### Calculated maximum zone-centre phonon frequency without LO shift and Debye temperature of crystals with the zinc-blende structure

For this report I calculated the maximum zone-centre phonon frequency without LO shift and Debye temperature of 15 crystals with the zinc-blende structure, using r2SCAN in GPAW 26.7.0, and the results are gathered in the table below.

```
crystal  max. phonon at Γ, no LO shift (cm⁻¹)  elastic Debye temperature (K)
CdSe                                    164.0                         182.71
SiC                                     794.8                        1188.77
ZnO                                     394.4                         398.74
GaP                                     367.9                         447.44
SiSn                                    348.7                         336.63
HgS                                     161.2                         155.46
GaAs                                    270.2                         348.20
CuCl                                    163.1                         179.36
CuBr                                    135.5                         169.54
HgSe                                    118.5                         142.12
MgO                                     508.1                         617.59
InSb                                    174.8                         205.37
BAs                                     702.4                         701.99
ZnS                                     276.1                         366.97
CdS                                     229.6                         217.00
```

The Debye temperature is highest for SiC, at 1188.77 K, and lowest for HgSe, at 142.12 K. Broadly speaking, the Debye temperature and the maximum zone-centre phonon frequency without LO shift rise together, though there are some exceptions.

GaP goes against this. Its Debye temperature is higher than that of ZnO (447.44 K against 398.74 K), yet its maximum zone-centre phonon frequency without LO shift is lower (367.9 cm⁻¹ against 394.4 cm⁻¹). The series ZnS 366.97 K, CdS 217.00 K, HgS 155.46 K replaces one element by the next one down the same group, and the Debye temperature decreases every time.